# Calculated formation energy and transverse speed of sound of crystals of four elements

Calculations with PET-OMAD-S, carried out in UPET 0.3.1, provided the formation energy and transverse speed of sound of the 8 crystals of four elements given in the table.

```
crystal	formation energy (eV/atom)	transverse speed of sound (km/s)
TiTaSiC3 (C222)	-0.0155	3.209
AlIn5As2N4 (Cm)	-0.0653	2.558
SiGe4SnN8 (R3m)	-0.2556	4.946
Al2GaIn3N6 (P31m)	-0.5124	3.435
TaVCN (P31m)	-0.7992	4.081
Hf6Al2CN (C2/m)	-0.8420	2.658
Li2AlInSe4 (I-4)	-0.9472	1.922
YScInN3 (Imm2)	-1.2250	3.961
```

Of the crystals listed, SiGe4SnN8 has the highest transverse speed of sound (4.946 km/s) and Li2AlInSe4 the lowest transverse speed of sound (1.922 km/s). A systematic dependence of the transverse speed of sound on the formation energy cannot be identified from these data. Among the crystals in the table, 4 contain aluminium. Their mean transverse speed of sound is 2.643 km/s, while that of the others is 4.049 km/s.